# Crystals of space group C2: computed volume per atom, maximum zone-centre phonon frequency without LO shift, Poisson's ratio and density

We calculate the volume per atom, maximum zone-centre phonon frequency without LO shift, Poisson's ratio and density of 16 crystals of space group C2 with MACE-MPA-0+D3(BJ), using MACE, and collect the results in the table below. Calculations of this kind leave open whether each crystal can actually be made, and some of the crystals exist only on paper.

```json
[
  {"crystal": "Si3SnO8", "volume per atom (Å³)": 15.1, "max. phonon at Γ, no LO shift (cm⁻¹)": 1122.69, "Poisson's ratio": -0.0615, "density (g/cm³)": 3.03},
  {"crystal": "Si2GePbO8", "volume per atom (Å³)": 14.9, "max. phonon at Γ, no LO shift (cm⁻¹)": 1029.97, "Poisson's ratio": 0.1482, "density (g/cm³)": 4.30},
  {"crystal": "Si2SnCO8", "volume per atom (Å³)": 11.9, "max. phonon at Γ, no LO shift (cm⁻¹)": 1113.40, "Poisson's ratio": 0.2208, "density (g/cm³)": 3.65},
  {"crystal": "TiNbI8", "volume per atom (Å³)": 36.6, "max. phonon at Γ, no LO shift (cm⁻¹)": 235.89, "Poisson's ratio": 0.2393, "density (g/cm³)": 5.24},
  {"crystal": "NbIBrO", "volume per atom (Å³)": 26.2, "max. phonon at Γ, no LO shift (cm⁻¹)": 477.35, "Poisson's ratio": 0.2616, "density (g/cm³)": 5.01},
  {"crystal": "AlGaP2S8", "volume per atom (Å³)": 21.3, "max. phonon at Γ, no LO shift (cm⁻¹)": 528.79, "Poisson's ratio": 0.2629, "density (g/cm³)": 2.69},
  {"crystal": "Ge2CO6", "volume per atom (Å³)": 11.4, "max. phonon at Γ, no LO shift (cm⁻¹)": 970.28, "Poisson's ratio": 0.2852, "density (g/cm³)": 4.09},
  {"crystal": "P4S3O3", "volume per atom (Å³)": 19.0, "max. phonon at Γ, no LO shift (cm⁻¹)": 664.06, "Poisson's ratio": 0.3058, "density (g/cm³)": 2.34},
  {"crystal": "LuInSi2O7", "volume per atom (Å³)": 12.4, "max. phonon at Γ, no LO shift (cm⁻¹)": 1090.13, "Poisson's ratio": 0.3091, "density (g/cm³)": 5.59},
  {"crystal": "As4S3O3", "volume per atom (Å³)": 20.6, "max. phonon at Γ, no LO shift (cm⁻¹)": 675.56, "Poisson's ratio": 0.3099, "density (g/cm³)": 3.58},
  {"crystal": "Ge3SnO7", "volume per atom (Å³)": 12.4, "max. phonon at Γ, no LO shift (cm⁻¹)": 787.13, "Poisson's ratio": 0.3180, "density (g/cm³)": 5.48},
  {"crystal": "SiGe3Sn2N8", "volume per atom (Å³)": 12.3, "max. phonon at Γ, no LO shift (cm⁻¹)": 792.35, "Poisson's ratio": 0.3219, "density (g/cm³)": 5.72},
  {"crystal": "In2Cu2TeS3", "volume per atom (Å³)": 23.0, "max. phonon at Γ, no LO shift (cm⁻¹)": 300.43, "Poisson's ratio": 0.3584, "density (g/cm³)": 5.23},
  {"crystal": "Hf3Si3N8", "volume per atom (Å³)": 11.5, "max. phonon at Γ, no LO shift (cm⁻¹)": 877.94, "Poisson's ratio": 0.3615, "density (g/cm³)": 7.52},
  {"crystal": "Na2Al2SeS3", "volume per atom (Å³)": 22.5, "max. phonon at Γ, no LO shift (cm⁻¹)": 448.26, "Poisson's ratio": 0.3691, "density (g/cm³)": 2.53},
  {"crystal": "YScHf2O7", "volume per atom (Å³)": 15.2, "max. phonon at Γ, no LO shift (cm⁻¹)": 816.38, "Poisson's ratio": 0.3776, "density (g/cm³)": 5.97}
]
```

Crystals with a higher maximum zone-centre phonon frequency without LO shift mostly have a smaller volume per atom. Si3SnO8 departs from this tendency. Its maximum zone-centre phonon frequency without LO shift is higher than that of Hf3Si3N8 (1122.69 cm⁻¹ against 877.94 cm⁻¹), but its volume per atom is larger (15.1 Å³ against 11.5 Å³). For the 6 crystals that contain silicon, the mean volume per atom is 13.0 Å³, compared with 20.8 Å³ for the rest.